Crystals that contain vanadium: maximum atomic spin moment and band gap

The table below lists the maximum atomic spin moment and band gap of 11 crystals that contain vanadium, which we calculate with PBEsol in GPAW 26.7.0. The crystal structures used here are relaxed beforehand with r2SCAN. Unlike the other values, the mean atomic mass follows directly from the formula. Measured band gaps are usually larger than those from PBEsol.

| crystal | max. spin moment of an atom (μB) | band gap (eV) | mean atomic mass (u) |
|---|---|---|---|
| RbVBr3 (P6_3/mmc) | 2.517 | 0.368 | 75.22 |
| Li6VBr4Cl4 (I4/mmm) | 2.490 | 1.251 | 36.93 |
| Li6VBr2Cl6 (Fm-3m) | 2.486 | 1.391 | 31.01 |
| Li6VCl8 (Fm-3m) | 2.479 | 1.388 | 25.08 |
| TiTaNbVO8 (Pm) | 1.863 | 0.000 | 41.72 |
| VWO4 (Pnc2) | 1.857 | 0.000 | 49.80 |
| TiTaV2O8 (Pm) | 1.395 | 0.000 | 38.22 |
| VBeAg2Se4 (I-4) | 1.106 | 0.000 | 73.95 |
| VPbO3 (P4mm) | 0.949 | 0.000 | 61.23 |
| TiVO4 (Pnc2) | 0.938 | 0.000 | 27.13 |
| VBe12 (I4/mmm) | 0.195 | 0.000 | 12.24 |

Most crystals that have a larger maximum atomic spin moment also show a larger band gap. The tendency does not hold for RbVBr3 and Li6VBr2Cl6. With 2.517 μB against 2.486 μB, RbVBr3 has the larger maximum atomic spin moment, yet its band gap (0.368 eV) is smaller than that of Li6VBr2Cl6 (1.391 eV). For the 3 crystals that contain bromine, the mean maximum atomic spin moment is 2.498 μB. For all others it is 1.348 μB.